Band gap, mean nearest-neighbour distance and formation energy of crystals that contain aluminium

Using LDA as implemented in CP2K 2026.2, we obtain the band gap, mean nearest-neighbour distance and formation energy of 15 crystals that contain aluminium, shown in the table.

```json
[
  {"crystal": "AlGaBi2Sb4", "structure": "I-42m", "band gap (eV)": 0.000, "mean nearest-neighbour distance (Å)": 2.739, "formation energy (eV/atom)": 0.1579},
  {"crystal": "AlGaIn2Sb4", "structure": "P-4m2", "band gap (eV)": 0.150, "mean nearest-neighbour distance (Å)": 2.685, "formation energy (eV/atom)": -0.1279},
  {"crystal": "Al2Cu", "structure": "C2/m", "band gap (eV)": 0.000, "mean nearest-neighbour distance (Å)": 2.585, "formation energy (eV/atom)": -0.0853},
  {"crystal": "YAl2Si2", "structure": "P-3m1", "band gap (eV)": 0.000, "mean nearest-neighbour distance (Å)": 2.554, "formation energy (eV/atom)": -0.4289},
  {"crystal": "Al2Cu", "structure": "I4/mcm", "band gap (eV)": 0.000, "mean nearest-neighbour distance (Å)": 2.487, "formation energy (eV/atom)": -0.1879},
  {"crystal": "Sc3AlGa4As8", "structure": "Pm", "band gap (eV)": 0.778, "mean nearest-neighbour distance (Å)": 2.465, "formation energy (eV/atom)": -0.4780},
  {"crystal": "Al3SbP2", "structure": "Imm2", "band gap (eV)": 0.658, "mean nearest-neighbour distance (Å)": 2.394, "formation energy (eV/atom)": -0.4519},
  {"crystal": "Al4AsP3", "structure": "Amm2", "band gap (eV)": 1.256, "mean nearest-neighbour distance (Å)": 2.361, "formation energy (eV/atom)": -0.5974},
  {"crystal": "Al6AsP5", "structure": "C222", "band gap (eV)": 1.369, "mean nearest-neighbour distance (Å)": 2.358, "formation energy (eV/atom)": -0.6123},
  {"crystal": "Al2GaB3As6", "structure": "P3m1", "band gap (eV)": 0.184, "mean nearest-neighbour distance (Å)": 2.177, "formation energy (eV/atom)": -0.0005},
  {"crystal": "Al3B5As8", "structure": "Pm", "band gap (eV)": 0.000, "mean nearest-neighbour distance (Å)": 2.051, "formation energy (eV/atom)": 0.1114},
  {"crystal": "LaAlO3", "structure": "R-3c", "band gap (eV)": 3.767, "mean nearest-neighbour distance (Å)": 2.005, "formation energy (eV/atom)": -3.6611},
  {"crystal": "LaYAl2O6", "structure": "R32", "band gap (eV)": 4.575, "mean nearest-neighbour distance (Å)": 1.966, "formation energy (eV/atom)": -3.6644},
  {"crystal": "ScAlN2", "structure": "P3m1", "band gap (eV)": 3.253, "mean nearest-neighbour distance (Å)": 1.922, "formation energy (eV/atom)": -1.8286},
  {"crystal": "AlGaB2N4", "structure": "P-42m", "band gap (eV)": 3.368, "mean nearest-neighbour distance (Å)": 1.686, "formation energy (eV/atom)": -1.1349}
]
```

The formation energy and the band gap run in opposite directions, with a higher formation energy generally going with a smaller band gap. Al2GaB3As6 departs from this trend: its formation energy is higher than that of YAl2Si2 (-0.0005 eV/atom against -0.4289 eV/atom), yet its band gap is larger (0.184 eV against 0.000 eV).